## Crystals of space group P-3m1 compared by density and volume per atom

This table covers 6 crystals of space group P-3m1. Their density and volume per atom were calculated in VASP 6.6.1 at the revPBE+D3(BJ) level. The mean atomic mass column is taken from the formulas rather than computed.

| crystal | density (g/cm³) | volume per atom (Å³) | mean atomic mass (u) |
|---|---|---|---|
| Li2FeS2 | 3.15 | 14.09 | 26.77 |
| Mg3Sb2 | 4.26 | 24.68 | 63.29 |
| MnO2 | 4.46 | 10.79 | 28.98 |
| MoS2 | 5.52 | 16.06 | 53.36 |
| La2O3 | 6.68 | 16.20 | 65.16 |
| Ge2Sb2Te5 | 6.70 | 28.27 | 114.09 |

As the mean atomic mass rises, the volume per atom mostly rises too, though not in every case. Compare MnO2 and Li2FeS2: MnO2 has the higher mean atomic mass, 28.98 u against 26.77 u, yet its volume per atom of 10.79 Å³ is smaller than the 14.09 Å³ found for Li2FeS2. Of all entries, Ge2Sb2Te5 has the largest volume per atom, at 28.27 Å³, and MnO2 the smallest, at 10.79 Å³.